## Crystals that contain oxygen and their maximum atomic spin moment and band gap

Table entries give the maximum atomic spin moment and band gap for 10 crystals that contain oxygen. These values come from PBE+U calculations carried out in Quantum ESPRESSO 7.5. Each crystal structure had first been relaxed using PBEsol. Mean atomic masses are taken from the formula of each crystal.

```
crystal            max. spin moment of an atom (μB)  mean atomic mass (u)  band gap (eV)
AlFeBi2O6 (R3)                                3.915                  59.7            2.1
LiMnPO4 (I-4)                                 4.056                  22.4            3.4
HfVO4 (P-4m2)                                 0.912                  48.9            0.0
Sc2FeBiO6 (Cm)                                3.753                  45.1            2.3
LiMnPO4 (P-42c)                               4.043                  22.4            2.9
NiO (R-3m)                                    1.601                  37.3            2.7
HfTiV2O8 (Pm)                                 0.734                  38.0            0.8
TaNbFe2O8 (Imm2)                              3.962                  42.8            1.9
Ti2NbVO8 (Cm)                                 1.144                  30.6            0.0
LiMnPO4 (P-42_1m)                             4.061                  22.4            3.3
```

Where the band gap is larger, the maximum atomic spin moment is mostly larger too. NiO and TaNbFe2O8 run against this tendency. NiO has the larger band gap (2.7 eV against 1.9 eV), yet its maximum atomic spin moment is smaller (1.601 μB against 3.962 μB). Averaged over the 3 crystals that contain vanadium, the maximum atomic spin moment is 0.930 μB. The remaining crystals average 3.627 μB. The maximum atomic spin moment ranges from 0.734 μB for HfTiV2O8 to 4.061 μB for LiMnPO4 (P-42_1m).